Table of surface energy and work function for films with (100) faces

Using GPAW with PBE, we computed surface energy and work function for 11 films with (100) faces. The values follow.

```
crystal          crystal structure    film  surface energy (J/m²)  work function (eV)
MnCrB8(100)                   C2/m   5.4 Å                   3.82               5.241
Hf2SiPb(100)                Pmn2_1   4.0 Å                   1.07               4.278
Cu2AuPdSn2(100)               I4mm   4.0 Å                   0.84               4.308
MoP2(100)                     C2/m  11.2 Å                   1.45               4.635
LiAl3(100)                  I4/mmm   8.1 Å                   0.89               3.983
RhIrO4(100)                   Cmmm   6.4 Å                   1.55               6.279
HfSi2(100)                    Fddd   5.1 Å                   1.79               3.657
TiTaSi3Ge(100)                  C2   8.5 Å                   1.81               4.236
Au3Bi(100)                    Pmmn   9.3 Å                   0.62               4.620
ZrTe(100)                     Pnma  11.1 Å                   1.28               4.545
Sc2Ni2Sn(100)               P4/mbm  10.7 Å                   1.39               3.262
```

The work function and the surface energy show no clear relation in this table. The surface energy spans from 0.62 J/m² for Au3Bi(100) to 3.82 J/m² for MnCrB8(100).